Using SevenNet-l3i5 in SevenNet 0.13.0, we obtained the change in volume per atom and distance to the site's neighbours of 13 sulfur-doped crystals. The table shows them.

| crystal | crystal structure | defect | change in volume (%) | mean distance to neighbours (Å) |
|---|---|---|---|---|
| PbClF | P4/nmm | S-doped, cell of 24 atoms | -0.8 | 3.34 |
| Ti5Se4 | I4/m | S-doped, cell of 27 atoms | -0.8 | 2.51 |
| Ga2SbAs | Pmm2 | S-doped, cell of 24 atoms | -0.4 | 2.53 |
| BaSrCa2N2Cl2 | R3m | S-doped, cell of 32 atoms | 0.3 | 2.98 |
| TaNb4CN4 | P-6m2 | S-doped, cell of 40 atoms | 1.7 | 2.39 |
| Ta2CN | Cmc2_1 | S-doped, cell of 32 atoms | 2.3 | 2.41 |
| Y3BiO3 | C2/m | S-doped, cell of 28 atoms | 2.4 | 2.71 |
| Ti5Ge3N | P6_3/mcm | S-doped, cell of 36 atoms | 2.5 | 2.40 |
| GaN | zinc blende | S-doped, cell of 32 atoms | 3.5 | 2.26 |
| BeSiN2 | I-42d | S-doped, cell of 32 atoms | 4.4 | 2.05 |
| SiGe5N8 | F-43m | S-doped, cell of 28 atoms | 5.0 | 2.29 |
| YScAlN3 | P3m1 | S-doped, cell of 24 atoms | 5.1 | 2.42 |
| Li3PO4 | Pmn2_1 | S-doped, cell of 32 atoms | 5.1 | 1.99 |

A trend links the two properties. When the change in volume per atom is larger, the distance to the site's neighbours is usually smaller. Compare S-doped YScAlN3 with S-doped GaN. The change in volume per atom of S-doped YScAlN3 is larger, at 5.1 % against 3.5 %. But its distance to the site's neighbours is larger, at 2.42 Å against 2.26 Å. For the 8 crystals that contain nitrogen, the change in volume per atom averages 3.1 %. The remaining crystals average 1.1 %.